We consider here 7 films that contain arsenic, whose mean nearest-neighbour distance, band gap and density of states near the Fermi level were computed with PBEsol in GPAW and are listed in the table that follows.

| crystal | crystal structure | film | mean nearest-neighbour distance (Å) | band gap (eV) | DOS within 0.2 eV of the Fermi level (states/eV per atom) |
|---|---|---|---|---|---|
| CuAgAs2S2(100) | Pmn2_1 | 7.6 Å | 2.2787 | 0.000 | 0.33 |
| InAs(110) | rock salt | 4.0 Å | 2.6328 | 0.000 | 0.39 |
| NbSiAs(100) | P4/nmm | 10.4 Å | 2.5655 | 0.000 | 0.41 |
| SrAg2As2(100) | P4/nmm | 8.8 Å | 2.7365 | 0.000 | 0.43 |
| Mn2BiAs(11-20) | P-6m2 | 5.7 Å | 2.5278 | 0.000 | 0.64 |
| MnAs(001) | Pnma | 8.9 Å | 2.3639 | 0.000 | 0.70 |
| TaSiAs(100) | P4/nmm | 5.2 Å | 2.5776 | 0.000 | 0.81 |

At 2.7365 Å, the mean nearest-neighbour distance of SrAg2As2(100) is the largest in the table, whereas that of CuAgAs2S2(100), at 2.2787 Å, is the smallest. The mean nearest-neighbour distance does not appear to follow the density of states near the Fermi level in any consistent way here.